**Band gap and effective electron mass of crystals that contain germanium**

For 7 crystals that contain germanium, the band gap and effective electron mass were calculated with PBEsol, using GPAW 26.7.0, and the results are collected in the following table. Relaxation of the crystal structures was carried out in advance with PBE. Unlike the other quantities, the mean atomic mass is not calculated but derived from the chemical formula.

```
crystal,band gap (eV),electron mass (mₑ),mean atomic mass (u)
GeSnN2 (Ima2),0.74,0.266,54.84
GeSnO3 (C2/c),1.28,0.376,47.87
In2SiGeO7 (Cm),2.04,0.269,40.21
Si2GeSnO8 (P2/m),2.08,0.280,31.29
Si3Ge3N8 (C2),2.73,0.349,29.59
SiGeO4 (P321),3.68,0.578,27.45
Si3GeO8 (P2/m),3.48,0.436,23.74
```

A larger band gap is, for the most part, accompanied by a lower mean atomic mass. SiGeO4 departs from this trend. Its band gap is larger than that of Si3GeO8 (3.68 eV against 3.48 eV), yet its mean atomic mass is higher (27.45 u against 23.74 u). The band gap ranges from 0.74 eV for GeSnN2 to 3.68 eV for SiGeO4. Separating out the 3 crystals that contain tin gives a mean band gap of 1.37 eV for this group and 2.98 eV for the others.

The band gaps reported here were obtained with PBEsol, which usually gives values smaller than measured ones.